Below are volume per atom, density of states near the Fermi level and density for 7 crystals that contain barium. Every value is a calculated result. The calculations used PBEsol and were run in GPAW 26.7.0.

| crystal | structure | volume per atom (Å³) | DOS within 0.2 eV of the Fermi level (states/eV per atom) | density (g/cm³) |
|---|---|---|---|---|
| CsBa | C2/m | 76.61 | 1.45 | 2.9 |
| Ba3NaN | P6_3/mmc | 41.48 | 0.77 | 3.6 |
| BaAlCuH6 | F-43m | 11.43 | 0.08 | 3.8 |
| BaSrCuP2 | Cmc2_1 | 26.24 | 0.61 | 4.4 |
| BaZn2AsP | P4mm | 25.20 | 0.06 | 4.9 |
| BaSn2P2 | I4/mmm | 27.33 | 0.43 | 5.3 |
| BaZrIn6 | P4/mmm | 25.03 | 0.48 | 7.6 |

The volume per atom ranges from 11.43 Å³ for BaAlCuH6 to 76.61 Å³ for CsBa. Crystals with a larger volume per atom mostly have a higher density of states near the Fermi level as well. Compare BaZn2AsP with BaAlCuH6. The volume per atom is 25.20 Å³ for BaZn2AsP and 11.43 Å³ for BaAlCuH6, so it is larger for BaZn2AsP. The density of states near the Fermi level is 0.06 states/eV per atom for BaZn2AsP and 0.08 states/eV per atom for BaAlCuH6, which is lower for BaZn2AsP.